## Longitudinal speed of sound and linear thermal expansion coefficient at 300 K of crystals of space group P-43m

Listed below are 12 crystals of space group P-43m. Their longitudinal speed of sound and linear thermal expansion coefficient at 300 K were calculated in Quantum ESPRESSO with PBEsol.

| crystal | longitudinal speed of sound (km/s) | linear thermal expansion at 300 K (×10⁻⁶/K) |
|---|---|---|
| Be3CdTe4 | 4.1 | 7.69 |
| Al3InSb4 | 4.3 | 4.36 |
| AlIn3As4 | 4.4 | 4.79 |
| Zn3HgS4 | 4.6 | 6.06 |
| Al3InAs4 | 5.2 | 4.25 |
| AlIn3P4 | 5.3 | 4.07 |
| Ga4SbN3 | 5.3 | 6.64 |
| Na7LiS4 | 5.3 | 26.96 |
| Al4As3N | 6.3 | 4.04 |
| Al3InP4 | 6.7 | 3.32 |
| Al4P3N | 8.3 | 3.52 |
| AlB3P4 | 9.9 | 3.31 |

- AlB3P4 tops the table in longitudinal speed of sound with 9.9 km/s, and Be3CdTe4 comes last with 4.1 km/s.
- On the whole, the larger the linear thermal expansion coefficient at 300 K, the lower the longitudinal speed of sound.
- Against the trend, Na7LiS4 has a larger linear thermal expansion coefficient at 300 K than Al3InSb4, 26.96 ×10⁻⁶/K against 4.36 ×10⁻⁶/K, while its longitudinal speed of sound of 5.3 km/s is higher than the 4.3 km/s of Al3InSb4.
- Averaged over the 4 crystals that contain phosphorus, longitudinal speed of sound is 7.6 km/s. The remaining crystals average 4.9 km/s.
- Linear thermal expansion coefficient at 300 K hardly separates Al3InP4 and AlB3P4 (3.32 ×10⁻⁶/K, 3.31 ×10⁻⁶/K), but longitudinal speed of sound does (6.7 km/s, 9.9 km/s).